This table collects 6 crystals that contain manganese together with their maximum atomic spin moment and band gap. The values come from calculations with SCAN, run in GPAW 26.7.0. Keep in mind that the structures were first relaxed with r2SCAN, and only then were the values calculated with another method.

| crystal | structure | max. spin moment of an atom (μB) | band gap (eV) |
|---|---|---|---|
| MnBeSe2 | P-4m2 | 4.3 | 1.10 |
| MnAl2 | P4/mmm | 2.2 | 0.00 |
| MnGa2 | P4/mmm | 2.3 | 0.00 |
| MnSe | zinc blende | 4.4 | 0.57 |
| V2Mn2O7 | C2/m | 4.3 | 0.35 |
| MnIn2 | P4/mmm | 3.5 | 0.00 |

There is a tendency here: a larger maximum atomic spin moment usually goes along with a larger band gap. Here is one case that does not fit: the maximum atomic spin moment is 4.4 μB for MnSe and 4.3 μB for MnBeSe2, while the band gap is 0.57 eV for MnSe and 1.10 eV for MnBeSe2, so MnSe has the smaller band gap of the two.